Calculations with PBEsol in VASP give the formation energy and density of states near the Fermi level of 6 crystals of space group P4/mmm, collected in the table.

| crystal | formation energy (eV/atom) | DOS within 0.2 eV of the Fermi level (states/eV per atom) |
|---|---|---|
| ZnAlW2 | 0.216 | 0.654 |
| LiLaAg2 | -0.096 | 0.629 |
| CoRuBi2O6 | -0.905 | 0.705 |
| SrTi2PbS6 | -1.199 | 0.288 |
| CaYAsS | -1.844 | 0.040 |
| Sr2TaFeO6 | -2.691 | 0.268 |

The highest formation energy belongs to ZnAlW2 (0.216 eV/atom), the lowest to Sr2TaFeO6 (-2.691 eV/atom). A higher density of states near the Fermi level mostly goes with a higher formation energy. The trend does not hold for CoRuBi2O6 and ZnAlW2. Although the density of states near the Fermi level of CoRuBi2O6 is higher (0.705 states/eV per atom versus 0.654 states/eV per atom), its formation energy, -0.905 eV/atom, is lower than that of ZnAlW2, 0.216 eV/atom.